Values of linear thermal expansion coefficient at 300 K, Poisson's ratio, maximum zone-centre phonon frequency without LO shift and transverse speed of sound for 7 crystals of three elements. They were calculated in UPET 0.3.1 with PET-OMAD-S.

| crystal | structure | linear thermal expansion at 300 K (×10⁻⁶/K) | Poisson's ratio | max. phonon at Γ, no LO shift (cm⁻¹) | transverse speed of sound (km/s) |
|---|---|---|---|---|---|
| GaAlAs2 | R3m | 5.44 | 0.263 | 349.9 | 2.86 |
| Ga4Sb3P | P-43m | 6.74 | 0.267 | 305.5 | 2.37 |
| In3SbAs2 | I-4m2 | 5.71 | 0.303 | 202.2 | 1.97 |
| Al3P2N | P3m1 | 6.53 | 0.307 | 660.3 | 4.12 |
| In4BiP3 | P-43m | 5.81 | 0.311 | 289.1 | 2.03 |
| CsCdF3 | cubic perovskite | 15.38 | 0.316 | 375.6 | 2.14 |
| TaInNi2 | Heusler | 12.81 | 0.367 | 199.9 | 2.12 |

Linear thermal expansion coefficient at 300 K ranges from 5.44 ×10⁻⁶/K for GaAlAs2 to 15.38 ×10⁻⁶/K for CsCdF3. A higher Poisson's ratio mostly goes with a larger linear thermal expansion coefficient at 300 K in this table. An example that breaks the trend is In4BiP3, whose Poisson's ratio of 0.311 is higher than the 0.267 of Ga4Sb3P, but whose linear thermal expansion coefficient at 300 K of 5.81 ×10⁻⁶/K is smaller than the 6.74 ×10⁻⁶/K of Ga4Sb3P. The mean linear thermal expansion coefficient at 300 K is 6.36 ×10⁻⁶/K over the 3 crystals that contain phosphorus. Over the others it is 9.84 ×10⁻⁶/K.